**Calculated defect formation energy, maximum shift of a host atom and outward shift of the neighbours of point defects in crystals that contain magnesium**

Table entries give the defect formation energy, maximum shift of a host atom and outward shift of the neighbours for 19 point defects in crystals that contain magnesium. These values come from SevenNet-0+D3(BJ) calculations carried out in SevenNet.

| crystal | crystal structure | defect | defect formation energy (eV) | max. shift of a host atom (Å) | mean outward shift of neighbours (Å) |
|---|---|---|---|---|---|
| Mg2Pd3O8 | P6_3mc | Mg vacancy (6-fold site), cell of 25 atoms | 6.7 | 1.2 | 0.043 |
| Mg3ZnO4 | Pm-3m | Zn vacancy, cell of 31 atoms | 4.5 | 0.1 | 0.107 |
| MgCd4Te2Se3 | Cm | Se vacancy (next to 4 Cd), cell of 29 atoms | 2.5 | 1.2 | -0.503 |
| KMgF3 | cubic perovskite | K vacancy, cell of 39 atoms | 5.8 | 0.1 | 0.063 |
| Mg3Zn4O7 | R3m | O vacancy (site 4 of 7), cell of 41 atoms | 6.1 | 0.3 | -0.100 |
| MgSiO3 | R3c | Si vacancy, cell of 39 atoms | 12.5 | 0.4 | 0.086 |
| MgCl2 | CdI2 type | Cl vacancy, +1% biaxial strain in the (0001) plane, cell of 71 atoms | -0.2 | 0.3 | 0.290 |
| Mg4Hg2Te3Se3 | P3m1 | Te-on-Se antisite (site 1 of 3), cell of 48 atoms | 0.4 | 0.2 | 0.125 |
| Mg2TiGeO6 | R3 | Mg-on-Ge antisite, cell of 40 atoms | 1.4 | 0.1 | 0.124 |
| MgZn4CdO6 | P3m1 | Zn vacancy (site 1 of 4), cell of 35 atoms | 5.5 | 0.4 | 0.316 |
| Mg5ZnO6 | C2/m | Mg vacancy (site 2 of 3), cell of 35 atoms | 7.6 | 0.2 | 0.127 |
| MgHgSe2 | P3m1 | Se-on-Hg antisite, cell of 36 atoms | 1.1 | 0.1 | -0.033 |
| Mg4ZnO5 | R-3m | Zn vacancy, cell of 39 atoms | 4.8 | 0.1 | 0.067 |
| MgZn2CdS4 | P3m1 | Cd vacancy, +1.5% biaxial strain in the (0001) plane, cell of 31 atoms | 3.1 | 0.3 | -0.255 |
| MgZn4SeS4 | R3m | S vacancy (site 3 of 4), cell of 29 atoms | 4.2 | 0.5 | -0.235 |
| MgZnO2 | P3m1 | O vacancy (site 5 of 6), cell of 47 atoms | 6.1 | 0.1 | -0.033 |
| MgTe | wurtzite | Te vacancy, cell of 35 atoms | 1.6 | 0.8 | -0.769 |
| Mg2TiO4 | spinel | Ti vacancy, cell of 27 atoms | 15.7 | 0.3 | 0.328 |
| MgGeN2 | P3m1 | N vacancy (next to 3 Ge and 1 Mg), +2% biaxial strain in the (0001) plane, cell of 35 atoms | 2.1 | 0.1 | -0.008 |

The outward shift of the neighbours ranges from -0.769 Å for the Te vacancy in MgTe to 0.328 Å for the Ti vacancy in Mg2TiO4. The maximum shift of a host atom does not follow the outward shift of the neighbours in any evident way. Among the 3 entries that contain tellurium, the mean outward shift of the neighbours is -0.382 Å. Among the other entries, it is 0.055 Å. Each defect is neutral. The atoms added or removed are exchanged with the pure elements, and the energies refer to this.